Listed below are the volume per atom, Fermi velocity, density of states near the Fermi level and density of 6 crystals that contain hafnium. All values were obtained from calculations with PBEsol in CP2K.

| crystal | structure | volume per atom (Å³) | mean Fermi velocity (×10⁵ m/s) | DOS within 0.2 eV of the Fermi level (states/eV per atom) | density (g/cm³) |
|---|---|---|---|---|---|
| LuHf | WC type | 23.95 | 3.1 | 1.18 | 12.255 |
| LiHf2 | I4/mmm | 20.82 | 4.2 | 0.55 | 9.674 |
| HfGa | WC type | 19.00 | 4.0 | 1.02 | 10.846 |
| HfW | CsCl type | 17.94 | 5.2 | 1.51 | 16.766 |
| Hf2SN | P4/mmm | 14.02 | 8.5 | 0.48 | 11.934 |
| ZrHfN2 | P4/mmm | 11.63 | 10.3 | 0.30 | 10.624 |

The lowest density is obtained for LiHf2, with 9.674 g/cm³, and the highest for HfW, with 16.766 g/cm³. As a rule, the crystals with the higher density of states near the Fermi level are also those with the higher density. This does not hold for LiHf2 and Hf2SN. The density of states near the Fermi level of LiHf2 is higher (0.55 states/eV per atom against 0.48 states/eV per atom), but its density is lower (9.674 g/cm³ against 11.934 g/cm³).